## Electron affinity and ionisation energy computed for a set of films that contain gallium

The table below lists the electron affinity and ionisation energy of 14 films that contain gallium, all calculated with vdW-DF-C09 in SIESTA 5.4.2. Before these calculations, all structures had been relaxed with PBEsol.

| crystal | crystal structure | film | electron affinity (eV) | ionisation energy (eV) |
|---|---|---|---|---|
| Ba3GaN3(0001) | P6_3/m | 14.2 Å | 1.773 | 2.31 |
| Ga2SbP(110) | – | 8 Å, Sb at the surface | 3.853 | 3.98 |
| GaInSbN(11-20) | R3m | 7.7 Å | 4.278 | 4.39 |
| GaIn2AsP2(010) | Imm2 | 6.1 Å | 4.394 | 4.82 |
| Ga3SbP2(11-20) | P3m1 | 8.0 Å | 3.989 | 4.86 |
| AlGa2SbAs2(100) | Pmn2_1 | 8.2 Å | 3.981 | 4.89 |
| GaIn2As3(010) | Cc | 12.6 Å | 4.164 | 4.91 |
| Ga3AsP2(100) | I-4m2 | 7.8 Å | 4.049 | 5.09 |
| GaP(110) | zinc blende | 17.3 Å | 4.199 | 5.17 |
| GaAs(11-20) | wurtzite | 8.0 Å | 3.715 | 5.18 |
| AlGa5N6(10-10) | P31m | 4.8 Å | 4.177 | 5.61 |
| Al3Ga2AsP4(11-20) | R3m | 3.9 Å | 3.635 | 5.63 |
| Li3Al2GaO6(010) | C2/m | 12.8 Å | 2.589 | 6.07 |
| GaInO3(0001) | R-3 | 9.4 Å | 4.609 | 6.50 |

The electron affinity ranges from 1.773 eV for Ba3GaN3(0001) up to 4.609 eV for GaInO3(0001). In this table, the ionisation energy and the electron affinity show no clear relation to each other. If we take only the 4 crystals that contain indium, the electron affinity averages 4.361 eV. Over the remaining crystals it averages 3.596 eV.